We calculated the volume per atom and band gap of 16 crystals that contain sulfur with PBEsol in the unnamed plane-wave code. The table collects the results. The mean atomic mass is not computed but derived from the chemical formula.

```
crystal                   volume per atom (Å³)  band gap (eV)  mean atomic mass (u)
NiS2 (Pnnm)                              14.40            0.0                 40.94
NaVS3 (cubic perovskite)                 19.03            0.0                 34.02
PbS (P4mm)                               22.92            0.0                119.63
BaAg2GeS4 (I-42m)                        22.76            0.5                 69.24
MoS2 (2H-MoS2 type)                      16.34            0.5                 53.36
PbS (zinc blende)                        35.01            0.6                119.63
KTlS2 (R-3m)                             24.86            0.9                 76.90
ZnCd7S8 (P3m1)                           23.94            1.2                 69.30
Sb2S3 (Pnma)                             23.62            1.2                 67.94
CaSnS3 (R-3)                             23.54            1.8                 50.99
CaS (rock salt)                          22.34            2.2                 36.07
Na2S (antifluorite)                      22.90            2.4                 26.01
SrCdSiS4 (Ama2)                          23.32            2.7                 50.91
Li2S (antifluorite)                      15.07            3.2                 15.31
ZnSO4 (F-43m)                            19.74            4.5                 26.91
H6C2SO2 (Cmcm)                            9.85            6.1                  8.56
```

Among these crystals, PbS (zinc blende) has the largest volume per atom, at 35.01 Å³, and H6C2SO2 the smallest volume per atom, at 9.85 Å³. As a tendency, a higher mean atomic mass is found together with a larger volume per atom. Na2S runs against this tendency: its volume per atom is larger than that of MoS2 (22.90 Å³ vs. 16.34 Å³), but its mean atomic mass is lower (26.01 u vs. 53.36 u).